The following table covers 8 crystals that contain aluminium and gives their static permittivity, birefringence and band gap as calculated with PBEsol in VASP 6.6.1.

| crystal | static relative permittivity | birefringence, extraordinary less ordinary index | band gap (eV) |
|---|---|---|---|
| Sc2AlGaN4 (I-4) | 11.67 | -0.0235 | 2.698 |
| YAl2GaN4 (P3m1) | 11.45 | -0.1103 | 1.855 |
| Al2CdSe4 (I-4) | 9.25 | -0.0216 | 2.025 |
| Al2MoO6 (P-31m) | 29.91 | 0.3614 | 1.675 |
| AlB3N4 (P3m1) | 8.53 | 0.0495 | 3.381 |
| ScAl2N3 (P6_3mc) | 10.70 | -0.0038 | 3.150 |
| YAlO3 (R-3) | 15.43 | -0.0411 | 4.735 |
| ScAl2InN4 (P-42m) | 10.64 | 0.0609 | 2.311 |

Al2MoO6 tops the table in static permittivity with 29.91. AlB3N4 sits at the bottom with 8.53. These results do not tie the static permittivity to the band gap in any consistent way. The mean static permittivity is 10.60 over the 5 crystals that contain nitrogen and 18.20 over the others.

Calculated with PBEsol, band gaps usually fall below measured ones.